For 6 crystals of space group P-4m2 that contain germanium, band gaps were calculated with LDA using SIESTA. The results are listed below. All structures had been relaxed with PBE before these calculations. The mean atomic mass column is derived from the formula and was not calculated. Calculations like these say nothing about whether every crystal here can be made, and some are known only on paper.

| crystal | band gap (eV) | mean atomic mass (u) |
|---|---|---|
| NiPd2IrGe2 | 0.000 | 101.50 |
| NiPd2RuGe2 | 0.000 | 86.31 |
| HfGeO4 | 0.796 | 52.52 |
| HfNbGe2O8 | 0.000 | 45.39 |
| ZrGeO4 | 0.742 | 37.98 |
| TiGeO4 | 1.725 | 30.75 |

In the series TiGeO4 1.725 eV, ZrGeO4 0.742 eV, HfGeO4 0.796 eV, only one element changes, but band gap neither rises nor falls throughout. Mean atomic mass generally runs against band gap: crystals whose band gap is larger mostly have a lower mean atomic mass. An exception: HfGeO4 has a band gap of 0.796 eV against 0.000 eV for HfNbGe2O8, so the larger value, but a mean atomic mass of 52.52 u against 45.39 u, which is higher.